### Summary of volume per atom, longitudinal speed of sound and Poisson's ratio for crystals of three elements

Listed below are 12 crystals of three elements together with their volume per atom, longitudinal speed of sound and Poisson's ratio. Each value comes from a calculation with r2SCAN+rVV10 in the unnamed plane-wave code.

```
crystal                   volume per atom (Å³)  longitudinal speed of sound (km/s)  Poisson's ratio
AlOs2Mo (Heusler)                        14.20                                 5.7            0.311
Lu2Hf2O7 (Fd-3m)                         12.54                                 5.8            0.270
ZrZnF6 (Fm-3m)                           16.20                                 6.3            0.337
MgSiO3 (R3c)                              8.32                                10.7            0.237
ScAlO3 (R3c)                              9.69                                 9.2            0.264
Al3As2P (Imm2)                           21.93                                 6.6            0.261
YAlO3 (cubic perovskite)                  9.91                                 8.9            0.217
YNiSb (half-Heusler)                     20.90                                 5.1            0.241
ZnBe3O4 (I-42m)                           7.88                                 9.3            0.264
Al4As3P (Amm2)                           22.13                                 6.5            0.260
W2MoO9 (Cmmm)                            14.84                                 7.8            0.240
Ba3SrSi8 (R32)                           24.69                                 5.3            0.232
```

In most cases, a higher longitudinal speed of sound goes together with a smaller volume per atom. Comparing Al3As2P with AlOs2Mo shows an exception. The longitudinal speed of sound of Al3As2P is higher (6.6 km/s against 5.7 km/s), while its volume per atom is larger (21.93 Å³ against 14.20 Å³).